Density, volume per atom and formation energy of crystals that contain molybdenum

We calculated the density, volume per atom and formation energy of 17 crystals that contain molybdenum with PBEsol, using VASP 6.6.1. The results are listed below.

```json
[
  {"crystal": "K2AgMoBr6", "structure": "Fm-3m", "density (g/cm³)": 4.205, "volume per atom (Å³)": 30.070, "formation energy (eV/atom)": -1.044},
  {"crystal": "WMoS4", "structure": "Cmmm", "density (g/cm³)": 6.282, "volume per atom (Å³)": 17.977, "formation energy (eV/atom)": -0.524},
  {"crystal": "WMo", "structure": "Pmmm", "density (g/cm³)": 14.952, "volume per atom (Å³)": 15.536, "formation energy (eV/atom)": -0.009},
  {"crystal": "TiCuPtMo9", "structure": "P4mm", "density (g/cm³)": 10.728, "volume per atom (Å³)": 15.092, "formation energy (eV/atom)": 0.110},
  {"crystal": "ZrVMo2Si4", "structure": "Pmm2", "density (g/cm³)": 6.190, "volume per atom (Å³)": 14.970, "formation energy (eV/atom)": -0.343},
  {"crystal": "PtIrWMo", "structure": "Pmm2", "density (g/cm³)": 18.732, "volume per atom (Å³)": 14.784, "formation energy (eV/atom)": -0.339},
  {"crystal": "W2MoTeO12", "structure": "Pmmm", "density (g/cm³)": 5.944, "volume per atom (Å³)": 13.675, "formation energy (eV/atom)": -1.792},
  {"crystal": "Ru5Mo", "structure": "P-3m1", "density (g/cm³)": 12.188, "volume per atom (Å³)": 13.653, "formation energy (eV/atom)": 0.029},
  {"crystal": "Ti3MoSi8", "structure": "C222", "density (g/cm³)": 4.718, "volume per atom (Å³)": 13.617, "formation energy (eV/atom)": -0.648},
  {"crystal": "W3MoSi7Ge", "structure": "Imm2", "density (g/cm³)": 9.361, "volume per atom (Å³)": 13.551, "formation energy (eV/atom)": -0.426},
  {"crystal": "Ba2CoMoO6", "structure": "P4/mmm", "density (g/cm³)": 6.750, "volume per atom (Å³)": 12.929, "formation energy (eV/atom)": -2.256},
  {"crystal": "AuMo2BiO6", "structure": "Pmm2", "density (g/cm³)": 8.947, "volume per atom (Å³)": 12.877, "formation energy (eV/atom)": -1.366},
  {"crystal": "AlFeMo", "structure": "I4mm", "density (g/cm³)": 7.698, "volume per atom (Å³)": 12.855, "formation energy (eV/atom)": -0.240},
  {"crystal": "ZnFeCuMo", "structure": "P4mm", "density (g/cm³)": 9.088, "volume per atom (Å³)": 12.823, "formation energy (eV/atom)": 0.148},
  {"crystal": "MoSnO4", "structure": "Pmn2_1", "density (g/cm³)": 6.546, "volume per atom (Å³)": 11.781, "formation energy (eV/atom)": -1.793},
  {"crystal": "Ta2Co9Mo", "structure": "R3m", "density (g/cm³)": 12.034, "volume per atom (Å³)": 11.364, "formation energy (eV/atom)": -0.221},
  {"crystal": "NbCo6Mo", "structure": "P-6m2", "density (g/cm³)": 10.005, "volume per atom (Å³)": 11.253, "formation energy (eV/atom)": -0.171}
]
```

The formation energy ranges from -2.256 eV/atom for Ba2CoMoO6 to 0.148 eV/atom for ZnFeCuMo. There is a tendency for the density to be higher when the formation energy is higher. ZnFeCuMo and PtIrWMo go against this tendency. ZnFeCuMo has the higher formation energy (0.148 eV/atom against -0.339 eV/atom), yet its density is lower: 9.088 g/cm³ against 18.732 g/cm³. The same happens with ZrVMo2Si4 and AuMo2BiO6: ZrVMo2Si4 has the higher formation energy, -0.343 eV/atom versus -1.366 eV/atom, while its density, 6.190 g/cm³, is lower than that of AuMo2BiO6, 8.947 g/cm³. ZrVMo2Si4 and PtIrWMo have nearly the same formation energy, -0.343 eV/atom and -0.339 eV/atom, but clearly different densities: 6.190 g/cm³ and 18.732 g/cm³. The mean formation energy is -1.802 eV/atom among the 4 crystals that contain oxygen and -0.283 eV/atom among the rest.